Table of lattice parameter a and density for crystals with the zinc-blende structure

The table lists the lattice parameter a and density of 16 crystals with the zinc-blende structure, calculated with r2SCAN+D3(BJ) in GPAW 26.7.0.

| crystal | a (Å) | density (g/cm³) |
|---|---|---|
| InP | 5.876 | 4.8 |
| HgF | 5.550 | 8.5 |
| GaTe | 6.494 | 4.8 |
| AsS | 5.879 | 3.5 |
| CuS | 5.149 | 4.7 |
| ZnTe | 6.060 | 5.8 |
| CdTe | 6.499 | 5.8 |
| MgO | 4.554 | 2.8 |
| InSb | 6.508 | 5.7 |
| InN | 4.981 | 6.9 |
| BSb | 5.215 | 6.2 |
| AlSb | 6.141 | 4.3 |
| CuCl | 5.334 | 4.3 |
| BeS | 4.854 | 2.4 |
| MgSe | 5.917 | 3.3 |
| InAs | 6.073 | 5.6 |

Of the crystals listed, HgF has the highest density (8.5 g/cm³) and BeS the lowest (2.4 g/cm³). The density does not follow the lattice parameter a in any consistent way here.